# Volume per atom and density of crystals of space group P6/mmm

The volume per atom and density shown below were not measured but calculated, with BLYP in the unnamed plane-wave code, for 8 crystals of space group P6/mmm. One column needs no calculation at all: the mean atomic mass comes straight from the formula of each crystal.

```
crystal  volume per atom (Å³)  mean atomic mass (u)  density (g/cm³)
B                        6.97                    11             2.58
MgB2                     9.76                    15             2.60
La                      40.04                   139             5.76
Zn                      17.67                    65             6.14
Cr                      12.26                    52             7.04
Mn                      11.19                    55             8.15
Pd                      16.73                   106            10.56
Pt                      17.05                   195            19.00
```

Reading down the column, we find that the volume per atom is largest for La, at 40.04 Å³, and smallest for B, at 6.97 Å³. As a rule of thumb for this table, a larger volume per atom mostly comes with a higher mean atomic mass, even if not every pair of crystals follows it. Not every pair follows the trend, however. La has a larger volume per atom than Pt, with 40.04 Å³ compared with 17.05 Å³, but its mean atomic mass of 139 u is lower than the 195 u of Pt. A similar volume per atom does not guarantee a similar mean atomic mass, as Pd and Pt show. With 16.73 Å³ and 17.05 Å³, their volume per atom hardly differs, but the mean atomic mass is 106 u and 195 u respectively.